## Crystals of space group Cm that contain tellurium: density and volume per atom

This table brings together 7 crystals of space group Cm that contain tellurium and reports their density and volume per atom, which we compute with SCAN+rVV10 in VASP. The mean atomic mass in the table follows from the formula and not from the calculations.

```
crystal         density (g/cm³)  volume per atom (Å³)  mean atomic mass (u)
InBiTe3                    7.15                 32.83                   141
Bi2TeSe2                   7.49                 31.17                   141
MgZn2Al3Sb3Te3             4.63                 29.42                    82
TiTeS                      4.77                 24.06                    69
Mg4Te3S                    3.52                 30.22                    64
Mg2TeS                     3.17                 27.31                    52
Mg4TeS3                    2.69                 24.76                    40
```

A higher mean atomic mass usually goes with a larger volume per atom, although the trend is not strict. TiTeS and Mg2TeS run against this trend: TiTeS has the higher mean atomic mass (69 u against 52 u), yet its volume per atom is smaller, 24.06 Å³ against 27.31 Å³. Of the crystals in the table, 4 contain sulfur. Their mean volume per atom is 26.59 Å³, against 31.14 Å³ for the remainder.